**Point defects in crystals that contain molybdenum: maximum shift of a host atom and outward shift of the neighbours**

Below are 8 point defects in crystals that contain molybdenum. For each, the table gives maximum shift of a host atom and outward shift of the neighbours as calculated with PET-OMat-S in UPET.

\begin{tabular}{lrrrr}
\hline
crystal & crystal structure & defect & max. shift of a host atom (Å) & mean outward shift of neighbours (Å) \\
\hline
TiMoC2 & R-3m & Ti vacancy, cell of 27 atoms & 0.117 & 0.01 \\
WMo & C2/m & W-on-Mo antisite (next to 4 Mo and 4 W), cell of 24 atoms & 0.003 & 0.00 \\
GaMoAs & Fmm2 & Mo-on-As antisite, +0.8\% biaxial strain in the (110) plane, cell of 27 atoms & 0.037 & 0.00 \\
WMoAsP3 & Cm & Mo vacancy, cell of 35 atoms & 0.136 & -0.03 \\
TiAl5CoMo & P4/mmm & Co-on-Al antisite (next to 8 Al and 4 Mo), cell of 32 atoms & 0.058 & -0.03 \\
TiNbMoSi6 & P2 & Ti vacancy, cell of 35 atoms & 0.110 & -0.05 \\
ZrHf2MoPb2 & Immm & Zr vacancy, cell of 35 atoms & 0.297 & -0.08 \\
W3MoO12 & P4 & W vacancy (site 2 of 3), cell of 31 atoms & 1.627 & -0.38 \\
\hline
\end{tabular}

The outward shift of the neighbours of the Ti vacancy in TiMoC2 is 0.01 Å, the largest here. The outward shift of the neighbours of the W vacancy in W3MoO12 is −0.38 Å, the smallest here. A larger maximum shift of a host atom mostly goes with a smaller outward shift of the neighbours in this table. An example that breaks the trend is the Ti vacancy in TiMoC2, whose maximum shift of a host atom of 0.117 Å is larger than the 0.058 Å of the Co-on-Al antisite in TiAl5CoMo, but whose outward shift of the neighbours of 0.01 Å is larger than the −0.03 Å of the Co-on-Al antisite in TiAl5CoMo.